**Table of densities for crystals that contain nitrogen**

Calculations with r2SCAN in the unnamed plane-wave code gave the densities of 11 crystals that contain nitrogen, which are collected in the table below. The mean atomic mass did not come from the calculations. It was obtained directly from the formula of each crystal.

| crystal | mean atomic mass (u) | density (g/cm³) |
|---|---|---|
| AlN (P1) | 20 | 3.271 |
| Al2InN3 (P1) | 35 | 4.878 |
| Ga3AlN4 (P-43m) | 37 | 5.449 |
| AlN (Cm) | 20 | 3.267 |
| AlN (P6_3mc) | 20 | 3.266 |
| La3GaN4 (Pm) | 68 | 5.924 |
| Ga2PN (I-42d) | 46 | 5.012 |
| LuScN2 (P4/mmm) | 62 | 8.323 |
| Ga4As3N (I-42m) | 65 | 5.580 |
| In3P2N (P3m1) | 70 | 5.243 |
| InN (zinc blende) | 64 | 6.848 |

Of the crystals in the table, LuScN2 had the highest density, at 8.323 g/cm³, and AlN (P6_3mc) the lowest, at 3.266 g/cm³. On the whole, where the mean atomic mass was higher, the density was higher too. One exception was In3P2N, whose mean atomic mass of 70 u was higher than the 62 u of LuScN2, while its density, 5.243 g/cm³, was lower than that of LuScN2, 8.323 g/cm³. Since density is the mean atomic mass divided by the volume per atom, the larger volume per atom of In3P2N (22.2 Å³, compared with 12.4 Å³ for LuScN2) accounted for its lower density, although its atoms were heavier. Averaged over the 5 crystals that contain aluminium, the density was 4.026 g/cm³, and over the remaining ones 6.155 g/cm³.